For each of 10 crystals of two elements, the table lists the density of states near the Fermi level, formation energy and mean nearest-neighbour distance. These are computed values, obtained with PBEsol as implemented in VASP.

| crystal | structure | DOS within 0.2 eV of the Fermi level (states/eV per atom) | formation energy (eV/atom) | mean nearest-neighbour distance (Å) |
|---|---|---|---|---|
| Al7Ag | Pmmm | 0.4 | −0.01 | 2.832 |
| SnPb | Pmma | 0.2 | 0.18 | 2.888 |
| MgPb | Pmma | 0.4 | −0.08 | 3.201 |
| CuRu2 | I4/mcm | 1.1 | 0.45 | 2.342 |
| Zr3Ga2 | P4/mbm | 1.1 | −0.59 | 2.689 |
| Si3C | P2_1/m | 0.2 | 0.63 | 2.013 |
| Ag3Au | Pmmn | 0.2 | −0.04 | 2.845 |
| Ge5Pb3 | Pmm2 | 0.2 | 0.25 | 2.597 |
| TiCu | P3m1 | 0.9 | 0.10 | 2.623 |
| AgPt3 | Cmmm | 0.9 | −0.01 | 2.748 |

The largest mean nearest-neighbour distance in the table belongs to MgPb, at 3.201 Å. The smallest belongs to Si3C, at 2.013 Å. On the whole, a higher formation energy goes together with a smaller mean nearest-neighbour distance in this table. Compare SnPb with Zr3Ga2. The formation energy of SnPb is higher (0.18 eV/atom against −0.59 eV/atom), while its mean nearest-neighbour distance is larger (2.888 Å against 2.689 Å), contrary to the tendency.